The following table gives 9 crystals that contain indium together with their minimum direct gaps, as obtained from LDA calculations run in Quantum ESPRESSO. Keep in mind that a different method, r2SCAN, was used to relax the crystal structures before these calculations were done. The mean atomic mass, by contrast, is not a result of the calculations. It can be found from the formula. A word of caution: calculations like these say nothing about whether every crystal here can be made, and some of them are known only on paper.

```
crystal    structure  mean atomic mass (u)  minimum direct gap (eV)
YIn5N6          P31m                    62                     0.51
YInCd2O5    P6_3/mmc                    57                     0.93
In2O3           Pbcn                    56                     0.87
GaInBP3         Imm2                    48                     0.38
ScInN2      I4_1/amd                    47                     1.64
Y3Sc2InN6      P-3m1                    46                     1.00
InAlN2        Pmc2_1                    42                     1.33
AlIn2BN4          Pm                    40                     0.98
Sc5InN6         P2/m                    35                     0.45
```

The minimum direct gap and the mean atomic mass seem to vary independently in this set of crystals, with no clear pattern linking them. At one end of the range is ScInN2, whose minimum direct gap is largest in the table at 1.64 eV, and at the other end is GaInBP3, whose minimum direct gap is smallest, at 0.38 eV.